What you see in the table are the net spin moment per atom, Young's modulus and density of 9 crystals that contain vanadium, calculated with PBEsol using VASP 6.6.1.

| crystal | structure | net moment per atom (μB) | Young's modulus (GPa) | density (g/cm³) |
|---|---|---|---|---|
| Ti3VN4 | Pm-3m | 0.086 | 498.81 | 5.7 |
| Ba2VSbO6 | P4/mmm | 0.141 | 239.80 | 6.7 |
| Ba2NbVO6 | P4/mmm | 0.155 | 264.28 | 6.6 |
| MgVO3 | Cmcm | 0.200 | 94.67 | 3.0 |
| VZnO3 | Cmcm | 0.200 | 78.48 | 3.9 |
| Cs2VPbBr6 | Fm-3m | 0.300 | 32.40 | 4.9 |
| VWSi | half-Heusler | 0.319 | 24.67 | 8.7 |
| VO2 | rutile | 0.329 | 307.19 | 4.8 |
| VMnO4 | Cmmm | 0.546 | 304.59 | 5.0 |

If you scan the Young's modulus column, the top value belongs to Ti3VN4 with 498.81 GPa and the bottom value to VWSi with 24.67 GPa. The Young's modulus and the net spin moment per atom seem unrelated for these crystals, at least in any way the table makes clear. VO2 (307.19 GPa) and VMnO4 (304.59 GPa) are close in Young's modulus. In net spin moment per atom they are clearly apart, at 0.329 μB and 0.546 μB. One caution: from calculations like these we cannot tell whether all of these crystals can be made, and some of them exist only on paper.